Surface energy and density of states near the Fermi level of films with (110) faces that contain copper

Below are the surface energy and density of states near the Fermi level for 19 films with (110) faces that contain copper, calculated with PBEsol as implemented in GPAW.

| crystal | crystal structure | film | surface energy (J/m²) | DOS within 0.2 eV of the Fermi level (states/eV per atom) |
|---|---|---|---|---|
| Al4CuPt(110) | Cmme | 4.4 Å | 1.292 | 0.295 |
| CuAu3(110) | P4/mmm | 8.1 Å | 1.300 | 0.324 |
| CuSn4(110) | Ccce | 11.1 Å | 0.570 | 0.463 |
| In4Cu(110) | Ccce | 8.2 Å | 0.675 | 0.476 |
| MnAl2Cu(110) | P4/mmm | 7.9 Å | 1.747 | 0.576 |
| ScInCu2(110) | Heusler | 8.9 Å | 1.518 | 0.577 |
| TiAl2Cu(110) | P4/mmm | 8.1 Å | 1.571 | 0.582 |
| Al2CuRh(110) | P4/mmm | 4.2 Å | 1.640 | 0.586 |
| CuPtO2(110) | Pmna | 8.2 Å | 1.373 | 0.630 |
| TiCoCu2(110) | P4mm | 4.3 Å | 1.804 | 0.636 |
| AlCo2Cu2(110) | Imm2 | 8.3 Å | 1.782 | 0.749 |
| MnAlCdCu(110) | P4mm | 4.0 Å | 1.468 | 0.801 |
| TiCuRuW(110) | P4mm | 8.8 Å | 2.211 | 0.871 |
| TiCuRu2(110) | P4/mmm | 4.3 Å | 2.051 | 0.942 |
| AlCoCu(110) | half-Heusler | 5.8 Å | 1.619 | 1.258 |
| ScHfCu2(110) | P4/mmm | 4.5 Å | 1.656 | 1.304 |
| NiCu(110) | P4/nmm | 3.5 Å | 2.236 | 1.391 |
| HfCu(110) | CsCl type | 4.5 Å | 1.950 | 1.510 |
| Ti4CuAg(110) | P4/mmm | 6.2 Å | 2.153 | 1.761 |

The density of states near the Fermi level is highest for Ti4CuAg(110), at 1.761 states/eV per atom, and lowest for Al4CuPt(110), at 0.295 states/eV per atom. On the whole, a higher density of states near the Fermi level goes along with a higher surface energy in this set.

The trend breaks for MnAlCdCu(110) relative to MnAl2Cu(110), where a higher density of states near the Fermi level (0.801 states/eV per atom rather than 0.576 states/eV per atom) comes with a surface energy that is lower, namely 1.468 J/m² rather than 1.747 J/m². A further case that does not fit is AlCoCu(110) compared with TiCoCu2(110): even with the higher density of states near the Fermi level of the two, 1.258 states/eV per atom against 0.636 states/eV per atom, AlCoCu(110) shows a lower surface energy of 1.619 J/m², while TiCoCu2(110) sits at 1.804 J/m².